### Crystals with the cubic perovskite structure: lattice parameter a and Young's modulus

We calculate the lattice parameter a and Young's modulus of 11 crystals with the cubic perovskite structure with PET-OMAD-S, using UPET 0.3.1, and collect the values in the table below.

| crystal | a (Å) | Young's modulus (GPa) |
|---|---|---|
| BaTiO3 | 3.9745 | 272.1 |
| CaTiO3 | 3.8397 | 268.6 |
| BaSnO3 | 4.1258 | 233.2 |
| SrZrO3 | 4.1278 | 224.6 |
| CaSnO3 | 4.0195 | 215.2 |
| BaWO3 | 4.0286 | 212.7 |
| CaNbO3 | 3.9837 | 168.5 |
| SrWO3 | 3.9714 | 164.2 |
| CaWO3 | 3.9358 | 110.6 |
| KMgH3 | 3.9773 | 73.5 |
| KHgBr3 | 5.4950 | 21.9 |

The Young's modulus is highest for BaTiO3, at 272.1 GPa, and lowest for KHgBr3, at 21.9 GPa. Comparing the Young's modulus with the lattice parameter a, we see no consistent pattern in this table. For the crystals that contain barium, 3 in number, the mean Young's modulus is 239.3 GPa, while the remaining crystals average 155.9 GPa.